We report calculated density and lattice parameter a for 12 crystals with the half-Heusler structure. Calculations used LDA in GPAW 26.7.0. The mean atomic mass is not a calculated quantity. It follows directly from the chemical formula.

| crystal | density (g/cm³) | mean atomic mass (u) | a (Å) |
|---|---|---|---|
| TiFeSb | 7.687 | 75 | 5.7972 |
| NbCoSb | 9.089 | 91 | 5.8476 |
| ZrIrSb | 11.101 | 135 | 6.2356 |
| ScAuGe | 9.022 | 105 | 6.1408 |
| TiPtSn | 10.582 | 121 | 6.1002 |
| CoWSi | 11.015 | 90 | 5.4662 |
| LiAgTe | 6.327 | 81 | 6.3369 |
| MgNiP | 4.572 | 38 | 5.4914 |
| MgNiSb | 6.502 | 68 | 5.9360 |
| NbRuP | 7.884 | 75 | 5.7441 |
| NbRuAs | 8.885 | 90 | 5.8581 |
| AlCuPt | 10.568 | 95 | 5.6411 |

Crystals with a higher mean atomic mass tend to have a higher density. For ScAuGe and CoWSi the trend does not hold: ScAuGe has the higher mean atomic mass (105 u, 90 u for CoWSi), and its density of 9.022 g/cm³ is lower than the 11.015 g/cm³ of CoWSi.

The lower density of ScAuGe, despite its heavier atoms, results from the larger volume they occupy: 19.30 Å³ per atom for ScAuGe against 13.61 Å³ for CoWSi. Since density is mean atomic mass divided by volume per atom, this accounts for the difference. Among the listed crystals, density is highest for ZrIrSb (11.101 g/cm³) and lowest for MgNiP (4.572 g/cm³).